The transverse speed of sound and volume per atom of crystals that contain hafnium

Listed below are the transverse speed of sound and volume per atom of 15 crystals that contain hafnium, as calculated in the chgnet package with CHGNet 0.3.0.

| crystal | transverse speed of sound (km/s) | volume per atom (Å³) |
|---|---|---|
| ZrHfGeO6 (P3m1) | 2.957 | 10.602 |
| Hf2TiNbO8 (P-42m) | 2.491 | 10.918 |
| HfTiNi2O6 (R3) | 2.827 | 10.942 |
| HfTi2VO8 (Pmmm) | 3.612 | 11.099 |
| Hf3WO8 (P1) | 2.309 | 11.870 |
| ZrHfGe2O8 (C222) | 2.648 | 12.783 |
| HfWO5 (Pmma) | 3.153 | 13.039 |
| Hf2TiMoO8 (P2) | 2.226 | 13.389 |
| HfCo2 (cubic Laves) | 1.662 | 13.492 |
| ZrHfTa2O8 (C222) | 1.639 | 13.901 |
| Sr3HfVO7 (I4mm) | 3.147 | 14.121 |
| ZrHfNbMoO8 (P2) | 2.023 | 14.205 |
| BaCaHf2O6 (Pmm2) | 2.951 | 14.495 |
| Ba2HfO4 (I4/mmm) | 2.522 | 17.158 |
| BaHfSO2 (P4/mmm) | 2.604 | 18.380 |

The transverse speed of sound ranges from 1.639 km/s for ZrHfTa2O8 to 3.612 km/s for HfTi2VO8. The transverse speed of sound does not appear to follow the volume per atom in any consistent way across this set of crystals. ZrHfTa2O8 and Sr3HfVO7 have nearly the same volume per atom (13.901 Å³ and 14.121 Å³), yet their transverse speed of sound differs clearly (1.639 km/s against 3.147 km/s).